### Films that contain silicon: electron affinity, ionisation energy, mean nearest-neighbour distance and surface energy

For 8 films that contain silicon, the electron affinity, ionisation energy, mean nearest-neighbour distance and surface energy were calculated with PBEsol, using SIESTA 5.4.2. The results are given in the following table.

| crystal | crystal structure | film | electron affinity (eV) | ionisation energy (eV) | mean nearest-neighbour distance (Å) | surface energy (J/m²) |
|---|---|---|---|---|---|---|
| Ba2Si(111) | antifluorite | 18.5 Å | 0.5 | 0.94 | 3.399 | 0.460 |
| Sr2Si(010) | Pnma | 10.3 Å | 1.4 | 1.91 | 3.098 | 0.771 |
| SrAl2Si2(11-20) | P-3m1 | 4.2 Å | 3.2 | 3.84 | 2.603 | 0.961 |
| Si3C(11-20) | R3m | 3.4 Å | 4.4 | 4.98 | 1.934 | 0.981 |
| Si3N4(0001) | P6_3/m | 5.9 Å | 4.0 | 6.18 | 1.676 | 2.904 |
| SiSe2O6(010) | P2_1/c | 6.5 Å | 5.1 | 7.35 | 1.801 | 1.014 |
| TiSiO4(100) | Cmmm | 9.4 Å | 6.8 | 7.54 | 1.784 | 1.055 |
| SiO2(100) | rutile | 6.4 Å | 4.2 | 8.69 | 1.737 | 1.575 |

Among these crystals, Si3N4(0001) had the smallest mean nearest-neighbour distance (1.676 Å) and Ba2Si(111) the largest (3.399 Å). The crystal ranked first in mean nearest-neighbour distance was ranked last in surface energy, and this reversal held for every crystal in the table.